### Calculated density, band gap and mean nearest-neighbour distance for crystals of space group R3m

We calculated the density, band gap and mean nearest-neighbour distance of 8 crystals of space group R3m with rVV10, using VASP. The results are listed below. No calculation is needed for the mean atomic mass, since the formula determines it.

\begin{tabular}{lrrrr}
\hline
crystal & density (g/cm³) & band gap (eV) & mean atomic mass (u) & mean nearest-neighbour distance (Å) \\
\hline
LiNO3 & 2.1 & 2.31 & 13.8 & 1.424 \\
LiPO3 & 1.9 & 2.84 & 17.2 & 1.567 \\
LiAsO3 & 2.9 & 0.35 & 26.0 & 1.727 \\
Ge2SiN4 & 5.5 & 1.72 & 32.8 & 1.900 \\
NbS2 & 4.3 & 0.00 & 52.3 & 2.503 \\
ZnAl2P2I2 & 3.7 & 0.00 & 62.2 & 2.571 \\
GeSe & 5.1 & 0.54 & 75.8 & 2.698 \\
GeBiSbS4 & 5.1 & 0.23 & 75.9 & 2.723 \\
\hline
\end{tabular}

The mean nearest-neighbour distance is largest for GeBiSbS4, at 2.723 Å, and smallest for LiNO3, at 1.424 Å. Every crystal holds the same rank in mean atomic mass as in mean nearest-neighbour distance.